## Band gaps for crystals of space group R3 that contain antimony

The table below gives calculated band gaps for 8 crystals of space group R3 that contain antimony, obtained with r2SCAN as implemented in GPAW. Please note that the mean atomic mass is fixed by the formula alone and is not one of the calculated quantities.

```
crystal    band gap (eV)  mean atomic mass (u)
KNaSb2O6           3.535                 40.16
Na2BiSbO6          2.253                 47.27
SnSbPS6            0.478                 51.53
Ni4Sb3S5           0.000                 63.36
K6NbSbSe8          1.895                 67.56
Ag6SbPS6           1.247                 70.88
Au4SnSb            0.000                171.39
PtBiSb             0.000                175.27
```

As a rule, though not without exception, a larger band gap is accompanied by a lower mean atomic mass in this set. The trend does not hold for K6NbSbSe8 and SnSbPS6. Although K6NbSbSe8 has the larger band gap of the two (1.895 eV versus 0.478 eV), its mean atomic mass of 67.56 u is higher than that of SnSbPS6 (51.53 u).